Data for crystals of space group Immm: maximum zone-centre phonon frequency without LO shift, longitudinal speed of sound, transverse speed of sound and Poisson's ratio

Below are 7 crystals of space group Immm with their maximum zone-centre phonon frequency without LO shift, longitudinal speed of sound, transverse speed of sound and Poisson's ratio. All values are calculated, with SevenNet-0+D3(BJ) in SevenNet 0.13.0.

```
crystal    max. phonon at Γ, no LO shift (cm⁻¹)  longitudinal speed of sound (km/s)  transverse speed of sound (km/s)  Poisson's ratio
Lu2InN3                                   512.7                               5.010                              2.80             0.27
Y2InN3                                    474.3                               6.169                              3.38             0.29
Ga2InN3                                   531.4                               6.534                              3.44             0.31
Zr2HfSiO8                                 798.2                               7.143                              3.65             0.32
Sc2InN3                                   563.6                               7.425                              4.13             0.28
HfTi2SiO8                                 838.4                               7.807                              4.15             0.30
Al2InN3                                   694.3                               7.788                              4.55             0.24
```

Crystals with a higher maximum zone-centre phonon frequency without LO shift mostly have a higher longitudinal speed of sound as well. I note Lu2InN3 and Y2InN3 as one departure from the rule. The maximum zone-centre phonon frequency without LO shift of Lu2InN3 (512.7 cm⁻¹) is higher than that of Y2InN3 (474.3 cm⁻¹), and still its longitudinal speed of sound, 5.010 km/s, is lower than 6.169 km/s.